Calculated ionisation energy, electron affinity, band gap and surface energy for films with (100) faces

Let's look at 8 films with (100) faces. We use CP2K 2026.2 with PBEsol to calculate their ionisation energy, electron affinity, band gap and surface energy, and the table sums them up.

```
crystal	crystal structure	film	ionisation energy (eV)	electron affinity (eV)	band gap (eV)	surface energy (J/m²)
Pb5TeSe2S2(100)	I4mm	6.5 Å	4.395	4.088	0.31	0.5
Ga5Sb4As(100)	I-4	14.3 Å	4.746	4.165	0.58	0.7
Sc2GeTe4(100)	I-4m2	8.9 Å	4.865	4.336	0.53	0.4
Li3ICl2(100)	I4/mmm	3.9 Å	5.585	2.078	3.51	0.2
Nb2O5(100)	C2/m	12.9 Å	5.874	4.532	1.34	0.8
SrCaTi2O6(100)	I-42m	10.8 Å	6.461	3.854	2.61	1.1
LiAlBr4(100)	Cmmm	8.4 Å	6.522	5.021	1.50	0.4
ZrTiO4(100)	I-4m2	5.8 Å	6.632	4.011	2.62	0.8
```

The ionisation energy runs from 4.395 eV for Pb5TeSe2S2(100) up to 6.632 eV for ZrTiO4(100). Band gap and ionisation energy tend to move together here: a larger band gap usually comes with a higher ionisation energy. One exception shows up with Li3ICl2(100) and LiAlBr4(100): Li3ICl2(100) has the larger band gap (3.51 eV against 1.50 eV), and still its ionisation energy is lower, 5.585 eV against 6.522 eV. The 3 crystals that contain oxygen have a mean ionisation energy of 6.322 eV, and the others have one of 5.223 eV.